Here I collect 8 films that contain indium together with their surface energy and mean nearest-neighbour distance. All values come from my own PET-MAD-S 1.6 calculations in UPET.

| crystal | crystal structure | film | surface energy (J/m²) | mean nearest-neighbour distance (Å) |
|---|---|---|---|---|
| Sc2AlInN4(010) | C2/m | 6.4 Å | 2.33 | 2.01 |
| Sc2InN3(11-20) | P3m1 | 6.9 Å | 1.63 | 2.05 |
| AlGaIn2As3P(010) | Cm | 6.2 Å | 0.73 | 2.45 |
| AlGaInP3(010) | Imm2 | 4.0 Å | 0.69 | 2.33 |
| In3SbP2(11-20) | P3m1 | 6.5 Å | 0.60 | 2.59 |
| GaInP2(11-20) | P3m1 | 4.0 Å | 0.57 | 2.35 |
| InAg(11-20) | P3m1 | 6.5 Å | 0.52 | 2.79 |
| Ga3InSb2As2(11-20) | P3m1 | 6.4 Å | 0.46 | 2.52 |

I find the largest mean nearest-neighbour distance for InAg(11-20), at 2.79 Å, and the smallest for Sc2AlInN4(010), at 2.01 Å. As a rough rule, the higher the surface energy, the smaller the mean nearest-neighbour distance, with some exceptions. Compare AlGaIn2As3P(010) and AlGaInP3(010). The surface energy is 0.73 J/m² for AlGaIn2As3P(010) and 0.69 J/m² for AlGaInP3(010), the mean nearest-neighbour distance 2.45 Å and 2.33 Å. Here the crystal with the higher surface energy has the larger mean nearest-neighbour distance, contrary to the trend.